Calculations with TM in VASP gave the volume per atom and density shown here. The table contains 11 crystals that contain carbon. The mean atomic mass was taken from the formula, not from the calculations.

\begin{tabular}{lrrr}
\hline
crystal & volume per atom (Å³) & density (g/cm³) & mean atomic mass (u) \\
\hline
Hf2InC (P6\_3/mmc) & 17.25 & 11.64 & 121.0 \\
Hf2InC (R3m) & 17.25 & 11.64 & 121.0 \\
Hf4CN (Cmmm) & 15.59 & 13.14 & 123.3 \\
Hf3C2 (R-3m) & 14.62 & 12.71 & 111.9 \\
Ta2C (P-31m) & 13.69 & 15.12 & 124.6 \\
InSiCN (P3m1) & 12.52 & 5.60 & 42.2 \\
Ti3C2 (R-3m) & 11.96 & 4.65 & 33.5 \\
Ta3WC4 (Pm-3m) & 10.84 & 14.84 & 96.8 \\
GaSiCN (P3m1) & 10.74 & 4.79 & 31.0 \\
AlSiCN (P3m1) & 10.34 & 3.25 & 20.3 \\
SiC (wurtzite) & 10.25 & 3.25 & 20.0 \\
\hline
\end{tabular}

Consider the series AlSiCN 10.34 Å³, GaSiCN 10.74 Å³, InSiCN 12.52 Å³. One element moves down its group, and the volume per atom rises at every step. The volume per atom mostly rises with the mean atomic mass. Crystals with a higher mean atomic mass usually show a larger volume per atom. Ta2C and Hf2InC (P6_3/mmc) go against this tendency. Ta2C has the higher mean atomic mass of the two (124.6 u against 121.0 u). Yet its volume per atom is smaller (13.69 Å³ against 17.25 Å³). The 4 crystals that contain hafnium have a mean volume per atom of 16.18 Å³. The other crystals have a mean of 11.48 Å³.